For 8 crystals of space group P4/m, we calculated the density, volume per atom and formation energy with PBEsol, using the unnamed code. The results are given below. Mean atomic masses are obtained from the formula and are not results of the calculations.

```json
[
  {"crystal": "Ti2Ga3", "mean atomic mass (u)": 61.0, "density (g/cm³)": 6.664, "volume per atom (Å³)": 15.20, "formation energy (eV/atom)": -0.5204},
  {"crystal": "CrReSe6", "mean atomic mass (u)": 89.0, "density (g/cm³)": 6.427, "volume per atom (Å³)": 22.99, "formation energy (eV/atom)": 0.0495},
  {"crystal": "LuYB4C4", "mean atomic mass (u)": 35.5, "density (g/cm³)": 6.065, "volume per atom (Å³)": 9.72, "formation energy (eV/atom)": -0.4691},
  {"crystal": "LuYAl4C4", "mean atomic mass (u)": 42.0, "density (g/cm³)": 4.745, "volume per atom (Å³)": 14.69, "formation energy (eV/atom)": 0.2111},
  {"crystal": "ReMoS6", "mean atomic mass (u)": 59.3, "density (g/cm³)": 4.881, "volume per atom (Å³)": 20.18, "formation energy (eV/atom)": -0.2743},
  {"crystal": "CrReS6", "mean atomic mass (u)": 53.8, "density (g/cm³)": 4.725, "volume per atom (Å³)": 18.91, "formation energy (eV/atom)": -0.2251},
  {"crystal": "CrReTe6", "mean atomic mass (u)": 125.5, "density (g/cm³)": 6.920, "volume per atom (Å³)": 30.11, "formation energy (eV/atom)": 0.3242},
  {"crystal": "Ta2In3", "mean atomic mass (u)": 141.3, "density (g/cm³)": 12.022, "volume per atom (Å³)": 19.51, "formation energy (eV/atom)": 0.2276}
]
```

The highest density in the set belongs to Ta2In3, at 12.022 g/cm³, while CrReS6 has the lowest density, at 4.725 g/cm³. Crystals with a higher mean atomic mass tend to have a higher density as well. The trend does not hold for CrReS6 and LuYB4C4. Although the mean atomic mass of CrReS6 is higher (53.8 u compared with 35.5 u), its density is lower, at 4.725 g/cm³ against 6.065 g/cm³. Although the atoms of CrReS6 are heavier on average, its volume per atom of 18.91 Å³, compared with 9.72 Å³ for LuYB4C4, gives it the lower density. Going down the group (CrReS6 4.725 g/cm³, CrReSe6 6.427 g/cm³, CrReTe6 6.920 g/cm³), the density increases at every step.